Computed maximum zone-centre phonon frequency without LO shift, minimum optical phonon frequency and volume per atom across a set of crystals of space group P3m1

For each of 15 crystals of space group P3m1, the following table gives the maximum zone-centre phonon frequency without LO shift, minimum optical phonon frequency and volume per atom as calculated with PBEsol in VASP 6.6.1.

```
crystal      max. phonon at Γ, no LO shift (cm⁻¹)  min. optical phonon at Γ (cm⁻¹)  volume per atom (Å³)
TaVCN                                       711.7                            193.5                 9.901
Si4GeC5                                     910.3                            133.7                10.650
Al3CuAg                                     336.5                             95.3                16.004
AlB3AsP3                                    741.4                             90.0                14.041
Cu2AgRu                                     245.8                             64.4                13.351
Sn2SbI                                      137.4                             54.6                37.436
Si5Pb                                       468.9                             49.5                22.687
LaAgSeO                                     296.9                             45.4                22.834
GaSbAsP                                     378.2                             29.4                26.678
Mg3HgSe2S2                                  361.1                             28.0                25.025
Cd3HgSeS3                                   287.9                             27.0                25.827
ZnCd5Te4Se2                                 189.8                             19.4                31.117
Cd3HgTe4                                    156.1                             18.9                34.333
Ga2SbAs3                                    269.0                             12.6                25.968
B2SbN                                       946.1                           −151.3                11.835
```

Moving to entries with a larger volume per atom, one usually finds that the maximum zone-centre phonon frequency without LO shift is lower. One deviation concerns GaSbAsP and Cu2AgRu, where the volume per atom is larger for GaSbAsP (26.678 Å³, compared with 13.351 Å³ for Cu2AgRu) but the maximum zone-centre phonon frequency without LO shift of GaSbAsP (378.2 cm⁻¹) is higher than that of Cu2AgRu (245.8 cm⁻¹). Averaged over the 3 entries that contain cadmium, the volume per atom is 30.426 Å³, whereas the remaining crystals average 19.701 Å³. Across the table, the volume per atom ranges from 9.901 Å³ for TaVCN to 37.436 Å³ for Sn2SbI. By convention, the phonon frequencies below report imaginary modes as negative numbers, and these mark the structure as unstable in this form. Some of these crystals exist only on paper, and calculations of this kind cannot show whether all of them can be made.